This table contains 10 films that contain arsenic. Their ionisation energy and band gap were computed with PBEsol in VASP.

| crystal | crystal structure | film | ionisation energy (eV) | band gap (eV) |
|---|---|---|---|---|
| Al3AsP2(11-20) | P3m1 | 3.9 Å | 5.90 | 2.067 |
| Hg2AsI(11-20) | R3m | 4.5 Å | 5.64 | 1.982 |
| AlGa2As2P(11-20) | P3m1 | 4.0 Å | 5.48 | 1.712 |
| Ga5SbAs4(11-20) | R3m | 4.1 Å | 5.14 | 1.357 |
| AlGa2Sb2As(11-20) | P3m1 | 4.2 Å | 5.08 | 1.317 |
| AlIn2As2P(010) | Imm2 | 12.5 Å | 4.99 | 1.004 |
| Tl3AsSe3(11-20) | R3m | 14.7 Å | 4.63 | 0.829 |
| Al3InSb3As(11-20) | R3m | 17.3 Å | 4.71 | 0.445 |
| AlBAs2(11-20) | R3m | 9.2 Å | 4.93 | 0.337 |
| In3As2N(100) | I-4m2 | 4.1 Å | 4.65 | 0.215 |

Crystals with a larger band gap tend to have a higher ionisation energy as well. An exception is formed by Tl3AsSe3(11-20) and AlBAs2(11-20): Tl3AsSe3(11-20) has the larger band gap (0.829 eV against 0.337 eV), yet its ionisation energy is lower (4.63 eV against 4.93 eV). The ionisation energy ranges from 4.63 eV for Tl3AsSe3(11-20) to 5.90 eV for Al3AsP2(11-20).